Band gaps in a set of crystals that contain oxygen

For 9 crystals that contain oxygen we calculated the band gaps with PBE, using Quantum ESPRESSO, and the results are collected in the following table. Unlike the other columns, the mean atomic mass is not calculated here but taken from the formula.

| crystal | band gap (eV) | mean atomic mass (u) |
|---|---|---|
| HfNbGe2O8 (P-4m2) | 0.00 | 45 |
| CsScSO (Pmm2) | 1.36 | 56 |
| HfTiO4 (Pmmn) | 2.28 | 48 |
| WSi2PbO8 (Pmmm) | 0.00 | 48 |
| MgCuGe2O4 (Pm) | 0.00 | 37 |
| Zr3Hf3Si2O16 (C2) | 4.15 | 47 |
| YAlGa2O6 (R3) | 3.40 | 35 |
| LiSn2BiO6 (P4/mmm) | 1.59 | 55 |
| Li2NbVO6 (Amm2) | 2.20 | 25 |

For these crystals, the band gap and the mean atomic mass seem to vary independently of each other.